For 8 crystals that contain bismuth, formation energy, longitudinal speed of sound and Poisson's ratio were calculated with SevenNet 0.13.0 at the SevenNet-0 level, and the results are collected below.

| crystal | formation energy (eV/atom) | longitudinal speed of sound (km/s) | Poisson's ratio |
|---|---|---|---|
| SrLa3Bi2 (Immm) | −0.6868 | 2.7 | 0.40 |
| ScAlBi2O6 (R3) | −2.2645 | 4.7 | 0.29 |
| GdPtBi (P4_2/mmc) | −0.8340 | 3.2 | 0.39 |
| NaBiO3 (R3c) | −1.1399 | 4.7 | 0.27 |
| LiBiTe2 (R-3m) | −0.5636 | 2.9 | 0.29 |
| NiBi2 (C2/m) | −0.0755 | 2.4 | 0.41 |
| Li2Pd4BiAsO8 (P4mm) | −1.0256 | 3.5 | 0.34 |
| LiScBi2O7 (C2) | −1.5318 | 4.2 | 0.33 |

As a rule, a higher formation energy goes along with a lower longitudinal speed of sound in this table. Against this trend, NaBiO3 has a higher formation energy than LiScBi2O7 (−1.1399 eV/atom and −1.5318 eV/atom), but its longitudinal speed of sound of 4.7 km/s is higher than the 4.2 km/s of LiScBi2O7. At −0.0755 eV/atom, the formation energy of NiBi2 is the highest in the set, while ScAlBi2O6 comes lowest with −2.2645 eV/atom. Of the crystals listed, 4 contain oxygen. Their mean formation energy is −1.4905 eV/atom, while the remaining ones average −0.5400 eV/atom.